**Mean nearest-neighbour distance, work function and surface energy calculated for films with (110) faces**

The table below lists the mean nearest-neighbour distance, work function and surface energy of 8 films with (110) faces. All values were calculated with LDA in CP2K.

| crystal | crystal structure | film | mean nearest-neighbour distance (Å) | work function (eV) | surface energy (J/m²) |
|---|---|---|---|---|---|
| CoNiSi4(110) | I4_1/amd | 7.6 Å | 2.28 | 5.175 | 1.908 |
| ZnCo2Ge(110) | Heusler | 6.0 Å | 2.38 | 5.006 | 1.778 |
| AlSb(110) | Cmcm | 12.5 Å | 2.71 | 4.825 | 0.526 |
| Sn(110) | I4_1/amd | 4.1 Å | 2.86 | 4.708 | 0.625 |
| PbS(110) | rock salt | 6.3 Å | 2.83 | 4.407 | 0.753 |
| ZrSiGe(110) | F222 | 8.9 Å | 2.58 | 4.165 | 2.174 |
| YMg(110) | CsCl type | 10.8 Å | 3.22 | 3.918 | 1.086 |
| YAl(110) | CsCl type | 15.1 Å | 3.04 | 3.667 | 1.364 |

- The work function ranges from 3.667 eV for YAl(110) to 5.175 eV for CoNiSi4(110).
- The mean nearest-neighbour distance and the work function mostly move in opposite directions. A crystal with a larger mean nearest-neighbour distance usually has a smaller work function.
- Comparing Sn(110) with ZrSiGe(110) shows an exception. The mean nearest-neighbour distance of Sn(110) is larger (2.86 Å against 2.58 Å), while its work function is larger (4.708 eV against 4.165 eV).